Below, 10 crystals with the Heusler structure are compared by their minimum optical phonon frequency and lattice parameter a. Every entry is a calculated result, obtained with WC in SIESTA.

| crystal | min. optical phonon at Γ (cm⁻¹) | a (Å) |
|---|---|---|
| Cs2BrF | -65.5 | 7.96 |
| CuHg2Bi | 48.4 | 6.98 |
| Cs2IBr | 57.0 | 8.74 |
| NaHg2Bi | 61.1 | 7.32 |
| Cs2BrCl | 66.2 | 8.29 |
| Mg2CdAg | 89.4 | 6.73 |
| LiIn2Pd | 117.0 | 6.57 |
| LiGa2Pd | 133.1 | 6.12 |
| MnTlNi2 | 165.4 | 6.04 |
| LiAl2Pd | 195.7 | 6.08 |

The lattice parameter a ranges from 6.04 Å for MnTlNi2 to 8.74 Å for Cs2IBr. A higher minimum optical phonon frequency usually goes together with a smaller lattice parameter a in this table. The tendency does not hold for Cs2BrCl and CuHg2Bi. Of the two, Cs2BrCl has the higher minimum optical phonon frequency, at 66.2 cm⁻¹ compared with 48.4 cm⁻¹. Its lattice parameter a, however, is larger: 8.29 Å compared with 6.98 Å. Cs2IBr and Cs2BrF likewise do not follow the tendency. With 57.0 cm⁻¹, Cs2IBr has a higher minimum optical phonon frequency than Cs2BrF, which reaches -65.5 cm⁻¹. The lattice parameter a of Cs2IBr is nonetheless larger, at 8.74 Å against 7.96 Å. The series LiAl2Pd 6.08 Å, LiGa2Pd 6.12 Å, LiIn2Pd 6.57 Å shows the lattice parameter a increasing steadily as one element moves down its group. The table lists imaginary phonon frequencies as negative numbers. Wherever such a value appears, the structure is unstable in the form considered.